Cadmium-doped crystals that contain carbon, with change in volume per atom, maximum gap near the Fermi level and distance to the site's neighbours

Here are 7 cadmium-doped crystals that contain carbon. The change in volume per atom, maximum gap near the Fermi level and distance to the site's neighbours in each row come from r2SCAN calculations run in VASP.

| crystal | crystal structure | defect | change in volume (%) | max. gap near the Fermi level (eV) | mean distance to neighbours (Å) |
|---|---|---|---|---|---|
| SiC | zinc blende | Cd-doped, cell of 54 atoms | 1.903 | 0.8 | 2.16 |
| CuCSN | P6_3mc | Cd-doped, cell of 32 atoms | 5.477 | 1.4 | 2.25 |
| CoCO3 | R-3c | Cd-doped, cell of 40 atoms | 3.153 | 1.5 | 2.26 |
| Al4C3 | R-3m | Cd-doped, cell of 28 atoms | 2.715 | 2.3 | 2.31 |
| NaCNO | R3m | Cd-doped, cell of 32 atoms | 3.102 | 3.3 | 2.61 |
| SrCO3 | R-3c | Cd-doped, cell of 40 atoms | -3.350 | 4.7 | 2.35 |
| MgCO3 | R-3c | Cd-doped, cell of 40 atoms | 3.259 | 5.4 | 2.27 |

The maximum gap near the Fermi level ranges from 0.8 eV for Cd-doped SiC up to 5.4 eV for Cd-doped MgCO3. Crystals with a larger distance to the site's neighbours mostly have a larger maximum gap near the Fermi level too.

Cd-doped NaCNO and Cd-doped MgCO3 go against this. Cd-doped NaCNO has the larger distance to the site's neighbours, 2.61 Å to 2.27 Å, while its maximum gap near the Fermi level of 3.3 eV is smaller than the 5.4 eV of Cd-doped MgCO3. The distance to the site's neighbours of Cd-doped CoCO3 is 2.26 Å, that of Cd-doped MgCO3 2.27 Å, close to each other. Yet the maximum gap near the Fermi level is 1.5 eV for Cd-doped CoCO3 and 5.4 eV for Cd-doped MgCO3. Mean maximum gap near the Fermi level: 3.7 eV for the 4 crystals that contain oxygen, 1.5 eV for all others.